We used the unnamed code with r2SCAN+D3(BJ) to calculate the band gap and ionisation energy of 9 films that contain silicon. The table shows what came out.

```
crystal          crystal structure                    film  band gap (eV)  ionisation energy (eV)
SiC(100)                      C2/m                  19.9 Å           0.69                   4.180
Zn2SiO4(010)                  Pbam                   9.4 Å           2.64                   5.768
Si6Sb2N4O3(010)                  –  8 Å, Sb at the surface           1.73                   4.401
Si6P2N4O3(010)                   –   8 Å, P at the surface           1.94                   5.686
SiGeO4(010)                   Cmmm                  15.3 Å           3.12                   8.013
SiO2(001)                   rutile                   4.0 Å           2.88                   7.245
ZnSiN2(11-20)                 P3m1                  13.8 Å           1.27                   4.992
Ga2SiGeO7(010)                  Cm                   4.1 Å           1.40                   6.365
Si3N4(0001)                 P6_3/m                   5.8 Å           2.81                   6.359
```

Crystals with a higher ionisation energy mostly also have a larger band gap. This does not hold for Ga2SiGeO7(010) and Zn2SiO4(010), though: the ionisation energy of Ga2SiGeO7(010) is higher (6.365 eV compared with 5.768 eV), yet its band gap is smaller than that of Zn2SiO4(010) (1.40 eV compared with 2.64 eV). Although Ga2SiGeO7(010) and Si3N4(0001) are very close in ionisation energy, at 6.365 eV and 6.359 eV, their band gaps of 1.40 eV and 2.81 eV are far apart. The ionisation energy ranges from 4.180 eV for SiC(100) up to 8.013 eV for SiGeO4(010).